For 15 crystals with the bcc structure, we calculated the lattice parameter a and density with PBE+D3(BJ), using VASP, and the results are collected in the table below.

```
crystal,a (Å),density (g/cm³)
Ir,3.09,21.70
Pt,3.13,21.17
W,3.16,19.32
Hf,3.50,13.81
Rh,3.04,12.17
Pd,3.09,11.95
Pb,3.93,11.33
Cu,2.83,9.26
Nb,3.26,8.87
Tm,4.00,8.79
Fe,2.81,8.40
Sn,3.74,7.51
Se,3.39,6.72
V,2.96,6.52
Cs,6.03,2.01
```

Sorting the crystals by lattice parameter a brings no visible order to their density. The lattice parameter a of Pt (3.13 Å) is close to that of Pd (3.09 Å), whereas their density is clearly different (21.17 g/cm³ and 11.95 g/cm³).